Here are net spin moment per atom and density of states near the Fermi level for 6 crystals that contain chromium. The calculations used optB88-vdW and were carried out in VASP. The input structures had been relaxed with PBE. Unlike the other columns, the mean atomic mass needs no calculation. It is fixed by the formula.

| crystal | structure | mean atomic mass (u) | net moment per atom (μB) | DOS within 0.2 eV of the Fermi level (states/eV per atom) |
|---|---|---|---|---|
| Ta3Cr3Ga2 | Pmm2 | 104.79 | 0.0 | 0.894 |
| CrAs | NiAs type | 63.46 | 1.2 | 0.618 |
| CrPbO3 | cubic perovskite | 61.44 | 0.4 | 0.604 |
| Nb3Cr3Ga2 | Pmm2 | 71.77 | 0.0 | 0.928 |
| Na2CrO2 | Immm | 25.99 | 0.7 | 0.576 |
| CrSb | NiAs type | 86.88 | 1.4 | 0.584 |

Where the density of states near the Fermi level is higher, the net spin moment per atom is usually smaller. CrAs and CrPbO3 run against this tendency. The density of states near the Fermi level of CrAs is higher, at 0.618 states/eV per atom against 0.604 states/eV per atom. Yet its net spin moment per atom is larger, at 1.2 μB against 0.4 μB.